### Calculated minimum direct gaps for crystals that contain gallium

We consider 19 crystals that contain gallium. Their minimum direct gaps were computed in VASP at the G0W0@r2SCAN level and are listed below. The structures used here come from an earlier relaxation with r2SCAN. The column for mean atomic mass is taken from the formula alone, not from the calculations.

```
crystal                minimum direct gap (eV)  mean atomic mass (u)
LiGaO2 (I4_1/amd)                          6.1                 27.17
Ga2O3 (C2/m)                               4.6                 37.49
MgGaInO4 (R3m)                             4.0                 38.98
BaGaBO4 (Pnma)                             5.8                 40.27
GaN (rock salt)                            4.0                 41.87
Sc2GaIn2N5 (R-3m)                          2.6                 45.93
AlGaIn2N4 (R3m)                            1.4                 47.80
Al3Ga2As4P (Imm2)                          2.1                 55.11
ScGaAg2S4 (I-42m)                          2.7                 57.33
Ga7As3P4 (R3m)                             1.9                 59.77
Ga6SbAsP4 (C222)                           1.6                 61.58
Al2Ga3As5 (Imm2)                           2.0                 63.77
Ga3As2P (I-4m2)                            2.0                 65.00
GaInAg2S4 (I-42m)                          1.5                 66.07
GaIn2AsP2 (Cm)                             1.2                 72.71
GaIn4As2P3 (Imm2)                          1.0                 77.18
AlGaIn2As4 (R3m)                           1.0                 78.25
GaIn6As7 (R3)                              0.4                 91.65
NbGaPt (half-Heusler)                      1.0                119.24
```

The minimum direct gap spans a range from 0.4 eV for GaIn6As7 to 6.1 eV for LiGaO2. On the whole, the mean atomic mass is lower where the minimum direct gap is larger. This is a tendency, not a law. Al2Ga3As5 is an exception. Its minimum direct gap is larger than that of AlGaIn2N4 (2.0 eV against 1.4 eV). Yet its mean atomic mass, 63.77 u, is higher than that of AlGaIn2N4, 47.80 u.